Table of density, elastic constant C12 and elastic constant C13 for crystals that contain rubidium

This data set holds 8 crystals that contain rubidium with their density, elastic constant C12 and elastic constant C13, all calculated with r2SCAN using the unnamed plane-wave code.

| crystal | structure | density (g/cm³) | C12 (GPa) | C13 (GPa) |
|---|---|---|---|---|
| Rb3W2Cl9 | P6_3/mmc | 4.06 | 10.0 | 8.66 |
| Rb2PdC2 | P-3m1 | 3.78 | 18.2 | 10.31 |
| Rb2KTaNb2O9 | P3m1 | 5.99 | 81.3 | 47.43 |
| RbPb2AsBr2 | P-6m2 | 6.03 | 23.2 | 20.42 |
| RbMgBi | P4/nmm | 4.90 | 7.0 | 11.32 |
| Rb3As5O9 | P31m | 3.63 | 11.5 | 7.90 |
| ThRb2F6 | P-62m | 5.50 | 36.6 | 23.31 |
| RbKBr2 | P4/mmm | 3.54 | 6.1 | 6.42 |

The density was highest for RbPb2AsBr2 and lowest for RbKBr2, with values of 6.03 g/cm³ and 3.54 g/cm³. Where the elastic constant C13 was higher, the density was mostly higher too. Rb2PdC2 and Rb3W2Cl9 did not fit this. The elastic constant C13 of Rb2PdC2 was higher (10.31 GPa against 8.66 GPa), but its density, 3.78 g/cm³, was lower than the 4.06 g/cm³ of Rb3W2Cl9.